### Table of maximum shift of a host atom and defect formation energy for hydrogen interstitials

The values of maximum shift of a host atom and defect formation energy in this table are calculated, not measured. They come from PET-OMat-S runs in UPET for 6 hydrogen interstitials.

```
crystal,crystal structure,defect,max. shift of a host atom (Å),defect formation energy (eV)
Ti2N,P4_2/mnm,"H interstitial, cell of 25 atoms",0.03,-0.22
Co9Ge4B2,I-42m,"H interstitial, cell of 31 atoms",0.13,0.26
NaAg2,cubic Laves,"H interstitial, cell of 25 atoms",0.09,0.56
LiSb,P4/mmm,"H interstitial, cell of 33 atoms",0.08,0.74
Co2NiSi6,P-3m1,"H interstitial, cell of 37 atoms",0.14,0.97
TiNbCN,R3m,"H interstitial, cell of 29 atoms",0.17,1.55
```

The defect formation energy and the maximum shift of a host atom tend to rise together. Some crystals do not follow this. The H interstitial in LiSb and the H interstitial in Co9Ge4B2 do not fit the tendency. The defect formation energy is 0.74 eV for the H interstitial in LiSb and 0.26 eV for the H interstitial in Co9Ge4B2. The maximum shift of a host atom is 0.08 Å for the H interstitial in LiSb and 0.13 Å for the H interstitial in Co9Ge4B2, so the maximum shift of a host atom of the H interstitial in LiSb is smaller.